# Calculated effective hole mass, effective electron mass and minimum direct gap of crystals that contain selenium

For 7 crystals that contain selenium, the effective hole mass, effective electron mass and minimum direct gap were calculated with MGGAC using VASP 6.6.1 and are given below. Prior to these calculations, the structures were relaxed with r2SCAN. The mean atomic mass listed in the table is obtained from the formula alone.

| crystal | hole mass (mₑ) | electron mass (mₑ) | minimum direct gap (eV) | mean atomic mass (u) |
|---|---|---|---|---|
| Na2Al2SeS3 (C2) | 1.86 | 0.387 | 4.880 | 34.39 |
| Al2Au2SeS3 (C2) | 0.78 | 0.495 | 2.982 | 77.88 |
| Mg4BeSe5 (I-4) | 0.61 | 0.416 | 4.407 | 50.11 |
| BeCd2Se3 (P3m1) | 0.46 | 0.206 | 2.149 | 78.46 |
| Cd5Se4S (R3m) | 0.39 | 0.159 | 1.756 | 91.00 |
| BeCd4Se5 (I-4) | 0.39 | 0.177 | 2.235 | 85.35 |
| Zn4BeSe5 (I-4) | 0.38 | 0.195 | 3.206 | 66.54 |

With 4.880 eV, the minimum direct gap of Na2Al2SeS3 is the largest in the table. That of Cd5Se4S, 1.756 eV, is the smallest. Crystals with a higher mean atomic mass tend to have a smaller minimum direct gap. An exception is formed by BeCd4Se5 and BeCd2Se3: BeCd4Se5 has the higher mean atomic mass (85.35 u against 78.46 u), yet its minimum direct gap is larger (2.235 eV against 2.149 eV). Crystals that contain cadmium, 3 in number, average 2.047 eV in minimum direct gap, while the remaining crystals average 3.869 eV.